Electron affinity and ionisation energy of sheets that contain sulfur

Here 17 sheets that contain sulfur appear with their electron affinity and ionisation energy, each computed with HSE06@PBE using GPAW. All structures were relaxed with PBE+D3(BJ) before these calculations.

| crystal | form | electron affinity (eV) | ionisation energy (eV) |
|---|---|---|---|
| WS2 | 3 layers | 3.69 | 5.327 |
| MoS2 | 4 layers | 3.99 | 5.423 |
| WMoS4 | 2 layers | 3.74 | 5.556 |
| PtSnSe2S2 | 3 layers | 4.78 | 5.801 |
| In2SeS | 4 layers | 4.49 | 5.968 |
| In4Te2SeS | single layer | 3.96 | 6.102 |
| ZrSeS | turned 180°, S over S | 4.79 | 6.224 |
| AsPS3 | 2 layers | 3.56 | 6.275 |
| Bi2Se2S | single layer | 4.80 | 6.314 |
| Hf3Se2S4 | 2 layers | 4.76 | 6.331 |
| Sb2SeSI2 | 2 layers | 4.37 | 6.488 |
| GaIn3Se3S | single layer | 4.11 | 6.493 |
| Ga2SeS | single layer | 3.50 | 6.552 |
| ZnPS3 | 3 layers | 3.48 | 6.700 |
| ZrS2 | 4 layers | 4.96 | 6.829 |
| HfS2 | 3 layers | 4.85 | 6.865 |
| Pd3P2S8 | 2 layers | 4.47 | 7.219 |

Across these crystals, the ionisation energy does not follow the electron affinity in any clear way. The ionisation energy peaks at 7.219 eV for Pd3P2S8 and bottoms out at 5.327 eV for WS2.